A data brief on crystals of space group Fd-3m that contain silver: volume per atom, band gap and density

The volume per atom, band gap and density shown for the following 9 crystals of space group Fd-3m that contain silver were obtained by calculation, with PBEsol as the method and VASP as the code.

```
crystal	volume per atom (Å³)	band gap (eV)	density (g/cm³)
ZnAg	15.38	0.00	9.351
AgNbO3	14.27	0.74	5.791
AgPO3	9.67	0.61	6.419
CdAg	18.22	0.00	10.037
AlAg	16.68	0.00	6.711
AgSbO3	13.63	0.15	6.767
TaAgO3	14.07	0.84	7.949
VAgO3	11.95	0.44	5.747
InAg	20.32	0.00	9.097
```

The density is highest for CdAg and lowest for VAgO3, with values of 10.037 g/cm³ and 5.747 g/cm³. On the whole, the volume per atom and the density rise together: a larger volume per atom mostly goes with a higher density. For AgNbO3 and AgSbO3, the relation is reversed. The volume per atom of AgNbO3 is larger (14.27 Å³ against 13.63 Å³), but its density is lower (5.791 g/cm³ against 6.767 g/cm³). AlAg and TaAgO3 also run against the tendency: AlAg has the larger volume per atom (16.68 Å³ against 14.07 Å³), yet its density is lower (6.711 g/cm³ against 7.949 g/cm³). To obtain density in g/cm³, divide the mean atomic mass in u by the volume per atom in Å³ and multiply by 1.6605. Of the crystals listed, 5 contain oxygen. Their mean density is 6.535 g/cm³, compared with 8.799 g/cm³ for the others.